# Crystals that contain silicon compared by density, Fermi velocity, formation energy and volume per atom

This table gives the density, Fermi velocity, formation energy and volume per atom of 7 crystals that contain silicon. The figures were calculated, using PBEsol within VASP.

```
crystal	density (g/cm³)	mean Fermi velocity (×10⁵ m/s)	formation energy (eV/atom)	volume per atom (Å³)
CoPtSi2 (P4mm)	10.148	3.6	-0.566	12.69
IrRuSiGe (P4mm)	12.198	5.0	-0.364	13.41
TaMoSiC (R3m)	9.881	3.9	-0.282	13.32
InNiSi (I4mm)	7.127	7.8	-0.029	15.66
CuSi (CsCl type)	5.812	11.9	0.251	13.09
CdSi2 (R-3m)	4.675	11.5	0.270	19.96
WSi2 (fluorite)	8.012	4.8	0.474	16.58
```

The highest formation energy in the table belongs to WSi2, at 0.474 eV/atom, and the lowest to CoPtSi2, at −0.566 eV/atom. As a general trend, a crystal with a higher density tends to have a lower formation energy. The trend does not hold for WSi2 and CuSi. Although the density of WSi2 is higher (8.012 g/cm³ against 5.812 g/cm³), its formation energy of 0.474 eV/atom is higher than the 0.251 eV/atom of CuSi.